Below are the calculated change in volume per atom, substitution energy, distance to the site's neighbours and density of states near the Fermi level of 6 fluorine-doped crystals. All values were obtained with r2SCAN+D3(BJ)-ATM in the unnamed code.

\begin{tabular}{lrrrrrr}
\hline
crystal & crystal structure & defect & change in volume (\%) & substitution energy (eV) & mean distance to neighbours (Å) & DOS within 0.4 eV of the Fermi level (states/eV per atom) \\
\hline
IrO2 & P4\_2/mnm & F-doped, cell of 24 atoms & 1.13 & 0.15 & 2.07 & 0.451 \\
ZnCuO2 & P3m1 & F-doped, cell of 36 atoms & 1.71 & -1.37 & 2.20 & 0.639 \\
NbO & Pm-3m & F-doped, cell of 24 atoms & 1.01 & 1.80 & 2.21 & 0.443 \\
Zr3CN & R3c & F-doped, cell of 30 atoms & 0.17 & -2.70 & 2.39 & 0.530 \\
HfTaC2 & R-3m & F-doped, cell of 28 atoms & 1.18 & -1.68 & 2.45 & 0.246 \\
AcH2 & fluorite & F-doped, cell of 48 atoms & 0.24 & -4.86 & 2.59 & 0.276 \\
\hline
\end{tabular}

The distance to the site's neighbours is mostly smaller where the substitution energy is higher, though not in every case. The tendency does not hold for F-doped NbO and F-doped IrO2. Although F-doped NbO has the higher substitution energy, 1.80 eV compared with 0.15 eV, its distance to the site's neighbours of 2.21 Å is larger than the 2.07 Å of F-doped IrO2. The distance to the site's neighbours ranges from 2.07 Å for F-doped IrO2 to 2.59 Å for F-doped AcH2. Neutral defects are assumed throughout. The reference for exchanged atoms is the pure elements.